Maximum zone-centre phonon frequency without LO shift, volume per atom and density of crystals of space group R3m that contain tellurium

The table holds maximum zone-centre phonon frequency without LO shift, volume per atom and density for 13 crystals of space group R3m that contain tellurium. The values come from rVV10 calculations run in the unnamed plane-wave code. No calculation lies behind the mean atomic mass. The formula fixes it.

| crystal | max. phonon at Γ, no LO shift (cm⁻¹) | volume per atom (Å³) | density (g/cm³) | mean atomic mass (u) |
|---|---|---|---|---|
| MoTe2 | 268.8 | 26.657 | 7.291 | 117.05 |
| Sc2GeTe2Se2 | 248.9 | 27.198 | 5.021 | 82.24 |
| SiPbTeC | 885.8 | 27.375 | 5.685 | 93.72 |
| TiTe2 | 249.2 | 28.457 | 5.895 | 101.02 |
| Al2TeSe | 426.4 | 28.771 | 3.759 | 65.13 |
| CdSnTeSe | 124.5 | 28.808 | 6.307 | 109.42 |
| HgSnTeSe | 116.1 | 28.921 | 7.548 | 131.47 |
| GeSnTeSe | 163.1 | 29.272 | 5.643 | 99.48 |
| ZnSnTeSe | 197.9 | 29.647 | 5.470 | 97.67 |
| Sc2GeTe4 | 233.7 | 30.248 | 5.277 | 96.13 |
| SnPbTeC | 526.4 | 30.753 | 6.284 | 116.38 |
| SnPbTeSe | 120.0 | 32.085 | 6.890 | 133.12 |
| InTe | 190.2 | 37.062 | 5.431 | 121.21 |

Density and mean atomic mass tend to rise together in this table. TiTe2 and InTe do not fit. The density is higher for TiTe2 (5.895 g/cm³ against 5.431 g/cm³), while the mean atomic mass of TiTe2 is lower (101.02 u against 121.21 u). The volume per atom of InTe is 37.062 Å³, that of TiTe2 only 28.457 Å³. This outweighs the heavier atoms of InTe, which is therefore the less dense crystal.